Worked example with crystals of space group R3 that contain oxygen: formation energy, band gap, mean nearest-neighbour distance and density

In this example, SIESTA 5.4.2 and WC were used to calculate the formation energy, band gap, mean nearest-neighbour distance and density for 10 crystals of space group R3 that contain oxygen, and the results are collected in the table below.

```
crystal    formation energy (eV/atom)  band gap (eV)  mean nearest-neighbour distance (Å)  density (g/cm³)
GaBi3O6                       -1.3004          1.992                                 2.14             8.93
AlFeBi2O6                     -1.8257          0.849                                 2.02             8.45
HfZn2SnO6                     -2.1586          2.547                                 2.02             7.57
TiZn2PbO6                     -1.9147          1.250                                 1.97             7.10
TiZn2GeO6                     -2.1776          2.601                                 1.90             5.79
NaNb2AgO6                     -2.2816          1.774                                 2.01             5.67
ScGa3O6                       -2.3383          3.109                                 1.96             5.63
Al2GaInO6                     -2.5105          3.005                                 1.93             5.60
MgZn4CdO6                     -1.7412          0.960                                 1.98             5.51
Sc2AlInO6                     -2.9903          3.603                                 1.99             4.88
```

Among these crystals, Sc2AlInO6 has the largest band gap (3.603 eV). The smallest value, 0.849 eV, is found for AlFeBi2O6. As a general pattern, the formation energy tends to be lower where the band gap is larger. Some crystals may not follow it.

Not every pair follows it. Compare GaBi3O6 and AlFeBi2O6: the band gap of GaBi3O6 is 1.992 eV, that of AlFeBi2O6 is 0.849 eV, but for the formation energy we find -1.3004 eV/atom for GaBi3O6 and -1.8257 eV/atom for AlFeBi2O6, so the formation energy of GaBi3O6 is higher. For a further exception, take HfZn2SnO6 and NaNb2AgO6. You would expect HfZn2SnO6, with the larger band gap of 2.547 eV against 1.774 eV, to follow the trend. Its formation energy, however, is higher: -2.1586 eV/atom for HfZn2SnO6 compared with -2.2816 eV/atom for NaNb2AgO6.